For 11 crystals of space group P1 that contain sulfur, the lattice parameter a and lattice parameter b given below were calculated at the PBEsol level using SIESTA. The mean atomic mass requires no calculation beyond the formula and is given for reference.

| crystal | a (Å) | mean atomic mass (u) | b (Å) |
|---|---|---|---|
| Li2SnS2O | 5.88 | 35.5 | 6.43 |
| ZnCu2SiSe3S | 5.49 | 61.2 | 5.51 |
| In2CdSeS3 | 5.63 | 73.9 | 5.68 |
| ZnCu2SnSe3S | 5.63 | 72.5 | 5.64 |
| MgCd2HgS4 | 7.83 | 72.2 | 8.15 |
| CdPb3Te2SeS | 7.55 | 137.5 | 7.55 |
| GeSn3Se3S5 | 7.27 | 68.8 | 7.33 |
| ZrZnCu2Se3S | 5.54 | 69.1 | 5.64 |
| Mg2Zn2SeS3 | 6.89 | 44.3 | 7.93 |
| In2CdSe3S | 5.74 | 87.3 | 5.78 |
| Ga2HgS4 | 6.55 | 66.9 | 6.57 |

In terms of lattice parameter a, MgCd2HgS4 (7.83 Å) and ZnCu2SiSe3S (5.49 Å) mark the two ends of the range. A larger lattice parameter a is, for the most part, accompanied by a larger lattice parameter b. CdPb3Te2SeS and Mg2Zn2SeS3 run against this tendency. The lattice parameter a of CdPb3Te2SeS is larger (7.55 Å against 6.89 Å), yet its lattice parameter b is smaller (7.55 Å against 7.93 Å). Of the crystals listed, 3 contain copper. Their mean lattice parameter a is 5.55 Å, while that of the others is 6.67 Å.